The table lists the elastic constant C12 and maximum zone-centre phonon frequency without LO shift of 8 crystals that contain lithium, calculated at the PET-OMat-S level with UPET 0.3.1.

| crystal | structure | C12 (GPa) | max. phonon at Γ, no LO shift (cm⁻¹) |
|---|---|---|---|
| Li3SbTe4 | Pm-3m | -1.0 | 265 |
| Li3TaTe4 | Pm-3m | 6.8 | 298 |
| NaLi2LaBi2 | P-3m1 | 13.8 | 318 |
| LiGaSe2 | I-42d | 23.4 | 333 |
| Li3GaIn | R3m | 14.1 | 366 |
| LiCu2 | I4/mmm | 85.7 | 415 |
| Li6CoAs2 | P-62m | 28.4 | 425 |
| LiMnAsO4 | I-4 | 39.2 | 761 |

The highest maximum zone-centre phonon frequency without LO shift in the table, 761 cm⁻¹, belongs to LiMnAsO4, and the lowest, 265 cm⁻¹, to Li3SbTe4. In general, the elastic constant C12 is higher where the maximum zone-centre phonon frequency without LO shift is higher, although the relation is not strict. A counterexample is given by Li3GaIn and LiGaSe2. With a maximum zone-centre phonon frequency without LO shift of 366 cm⁻¹, Li3GaIn exceeds LiGaSe2 (333 cm⁻¹) in this respect, but its elastic constant C12, 14.1 GPa, is lower than the 23.4 GPa found for LiGaSe2.